Set: 10 crystals of four elements. Quantities: densities of states near the Fermi level. Source: WC calculations in FLEUR MaX-R8.1. The input structures had been relaxed with PBEsol first. The mean atomic mass is not a calculated result. It follows from the formula.

```
crystal     structure  mean atomic mass (u)  DOS within 0.2 eV of the Fermi level (states/eV per atom)
MnFeNiPt         P4mm                 91.14                                                      1.256
TaNbAl4Ni2         Cm                 62.40                                                      0.753
HfCrSiC           R3m                 67.65                                                      0.602
LiNbNCl         P-6m2                 37.33                                                      0.524
TiNbV2N4         P3m1                 37.34                                                      0.458
TaNbCN            R3m                 74.97                                                      0.307
NbW2CN2            Cm                 83.44                                                      0.304
PdPt2IrSi4         Pm                100.14                                                      0.239
GaInSbN           R3m                 80.08                                                      0.211
Li2NiCuO4        P2/m                 25.01                                                      0.149
```

Of all entries, MnFeNiPt shows the highest density of states near the Fermi level, 1.256 states/eV per atom. At the other end is Li2NiCuO4, with 0.149 states/eV per atom. Sorting by mean atomic mass does not sort the density of states near the Fermi level in any clear way. Split the table by whether the crystals contain nickel. The 3 that do have a mean density of states near the Fermi level of 0.719 states/eV per atom. The others have 0.378 states/eV per atom.